# Computed outward shift of the neighbours and maximum shift of a host atom for point defects in crystals that contain nitrogen

This table contains the outward shift of the neighbours and maximum shift of a host atom of 8 point defects in crystals that contain nitrogen. All values were obtained from calculations with MACE-MPA-0 in MACE.

```
crystal	crystal structure	defect	mean outward shift of neighbours (Å)	max. shift of a host atom (Å)
ScAl2N3	Immm	Al vacancy, cell of 29 atoms	0.17	0.222
TiTaNb2N4	P3m1	N vacancy (next to 3 Nb and 3 Ta), cell of 31 atoms	-0.01	0.015
Si2GeSn3N8	Pm	N vacancy (site 7 of 8), cell of 27 atoms	0.86	0.863
InN	zinc blende	N vacancy, cell of 31 atoms	-0.12	0.116
Si5GeN8	I-4	Si vacancy (site 2 of 2), cell of 55 atoms	0.28	0.331
BN	wurtzite	B vacancy, +1.5% biaxial strain in the (0001) plane, cell of 35 atoms	0.14	0.149
HfSi4GeN8	Pm	Ge-on-Si antisite (site 2 of 4), cell of 42 atoms	0.09	0.107
Si3Ge2SnN8	C2	Si-on-Ge antisite, cell of 28 atoms	-0.10	0.114
```

Crystals with a larger outward shift of the neighbours tend to have a larger maximum shift of a host atom as well, although the relation is not strict. Compared with the N vacancy in InN, the N vacancy in TiTaNb2N4 has the larger outward shift of the neighbours (-0.01 Å against -0.12 Å) and nevertheless the smaller maximum shift of a host atom (0.015 Å against 0.116 Å), contrary to the tendency. Among the 4 crystals that contain germanium, the maximum shift of a host atom averages 0.354 Å, whereas the remaining crystals average 0.126 Å. Among these crystals, the maximum shift of a host atom is largest for the N vacancy in Si2GeSn3N8 (0.863 Å) and smallest for the N vacancy in TiTaNb2N4 (0.015 Å).